## Computed band gaps for a set of crystals of space group Pmm2 that contain arsenic

In the table, 7 crystals of space group Pmm2 that contain arsenic are listed together with their band gaps, obtained from PBE calculations performed in Elk 10.4.9. The mean atomic mass in the table is not a calculated result but follows from the chemical formula.

| crystal | mean atomic mass (u) | band gap (eV) |
|---|---|---|
| AlInAsP | 62 | 0.886 |
| AlIn3As4 | 84 | 0.000 |
| AlInBiAs | 106 | 0.000 |
| Al2In2SbAs2P | 73 | 0.385 |
| Al3InSb2AsP | 68 | 0.475 |
| GaInSbAs | 95 | 0.000 |
| Al3InSb2As2 | 74 | 0.399 |

In general, the band gap is smaller where the mean atomic mass is higher. This does not hold for Al3InSb2As2 compared with Al2In2SbAs2P. With a higher mean atomic mass, 74 u versus 73 u, Al3InSb2As2 nonetheless has a larger band gap, 0.399 eV versus 0.385 eV. The mean band gap is 0.582 eV among the 3 crystals that contain phosphorus and 0.100 eV among those that do not.